Films that contain scandium: band gap, electron affinity and ionisation energy

The table below lists the band gap, electron affinity and ionisation energy of 6 films that contain scandium, as calculated with HSE06 in VASP 6.6.1. The structures used here were obtained beforehand by relaxation with LDA.

```
crystal         crystal structure                    film  band gap (eV)  electron affinity (eV)  ionisation energy (eV)
Sc2InN3(11-20)               P3m1                   3.4 Å            2.3                     2.2                    4.60
YScAlN3(11-20)               P3m1                   9.5 Å            2.0                     1.7                    3.70
ScInN2(110)                P4/mmm                   4.5 Å            0.8                     3.2                    4.07
ScAlN2(11-20)               P-6m2                   7.0 Å            2.1                     1.9                    3.99
Sc2AlN3(001)                 Cmcm                   8.7 Å            1.8                     2.3                    4.13
ScIn3Te4(100)                   –  8 Å, Te at the surface            0.9                     4.3                    5.25
```

Of the crystals listed, ScIn3Te4(100) has the highest ionisation energy, at 5.25 eV, and YScAlN3(11-20) the lowest, at 3.70 eV. A larger electron affinity tends to go with a higher ionisation energy in this table. This does not hold for ScInN2(110) and Sc2InN3(11-20). The electron affinity of ScInN2(110) is larger (3.2 eV against 2.2 eV), but its ionisation energy is lower (4.07 eV against 4.60 eV).